Below are the Debye temperature and shear modulus of 18 crystals that contain silicon. All values were calculated with PET-OMAD-S using UPET 0.3.1.

```
crystal,elastic Debye temperature (K),shear modulus (GPa)
Cd2Si (antifluorite),184.1,15.1
SiGe (NiAs type),309.0,27.4
Si3SnPbC3 (Pm),294.7,28.9
Si5Ge6Pb (C2),321.2,36.0
Zn2Si2As3P (C2),384.1,45.2
TiTa2MoSi4 (Pmm2),341.1,53.8
Pd2SiGe (Pmn2_1),337.4,54.0
YSi (Cmcm),433.5,60.9
CaCu2Si2 (Fmmm),476.6,61.8
TiNbSiC (R3m),466.6,61.8
ScZrNi4Si4 (Cmmm),460.6,64.3
TaPtSi (Pnma),292.7,69.4
Ti3VSi8 (Pmm2),654.3,95.8
Ti2TaSi6 (C222),581.0,106.2
TiNbSi3Ge (C2),590.7,109.1
HfV2Si6 (C222),600.6,115.6
Si8GeC7 (Pm),930.6,140.2
Si3SnO8 (Cmmm),888.6,160.2
```

As a rule, a higher shear modulus goes with a higher Debye temperature in this table, though not in every case. Against the tendency, TaPtSi has a higher shear modulus than Zn2Si2As3P (69.4 GPa against 45.2 GPa) and still a Debye temperature that is lower, 292.7 K against 384.1 K. The highest Debye temperature in the table belongs to Si8GeC7 (930.6 K), the lowest to Cd2Si (184.1 K).

It remains open from these calculations whether each crystal can be made. Several of them exist only on paper.